Crystals of space group I-4 that contain oxygen: formation energy, volume per atom and lattice parameter c

Below are HSE06 results for 6 crystals of space group I-4 that contain oxygen. The calculations were run in VASP and give the formation energy, volume per atom and lattice parameter c of each crystal.

| crystal | formation energy (eV/atom) | volume per atom (Å³) | c (Å) |
|---|---|---|---|
| GeCO4 | -1.3782 | 11.118 | 6.660 |
| SnSiO4 | -2.1658 | 18.444 | 7.834 |
| SiPbO4 | -1.7101 | 18.585 | 7.775 |
| GeSnO4 | -1.5590 | 19.598 | 7.914 |
| TiSiO4 | -3.0868 | 20.312 | 7.870 |
| TiGeO4 | -2.4754 | 21.485 | 8.095 |

The lattice parameter c of TiGeO4 is the largest in this set, at 8.095 Å. At the other end, GeCO4 has a lattice parameter c of 6.660 Å. The volume per atom generally increases with the lattice parameter c. This holds for most, though not necessarily all, of the crystals. An example against the trend is SnSiO4. Its lattice parameter c of 7.834 Å exceeds the 7.775 Å of SiPbO4. Its volume per atom of 18.444 Å³ is nonetheless smaller than that of SiPbO4, which is 18.585 Å³.